## Calculated effective hole mass and band gap for crystals that contain silicon

The table lists effective hole mass and band gap for 7 crystals that contain silicon. All values were calculated at the mBJ level with VASP. All structures had been relaxed beforehand using r2SCAN.

| crystal | structure | hole mass (mₑ) | band gap (eV) |
|---|---|---|---|
| Al2SiO5 | P-1 | 2.78 | 7.647 |
| ZnSiAs2 | I-42d | 0.24 | 1.774 |
| La2Si2O7 | C2/m | 2.93 | 4.930 |
| Si11Sn | C2 | 0.25 | 1.130 |
| SiSn3O8 | R-3 | 2.46 | 2.680 |
| Zr3Si3N8 | R3 | 1.96 | 3.223 |
| Si11C | C2 | 0.29 | 1.033 |

- Crystals with a larger band gap tend to have a larger effective hole mass.
- ZnSiAs2 departs from the tendency relative to Si11C: band gap 1.774 eV against 1.033 eV, effective hole mass 0.24 mₑ against 0.29 mₑ. Its effective hole mass is thus smaller although its band gap is larger.
- The 3 crystals that contain oxygen have a mean effective hole mass of 2.72 mₑ. For the others, the mean is 0.68 mₑ.
- Among the crystals listed, effective hole mass is largest for La2Si2O7 and smallest for ZnSiAs2, with 2.93 mₑ and 0.24 mₑ respectively.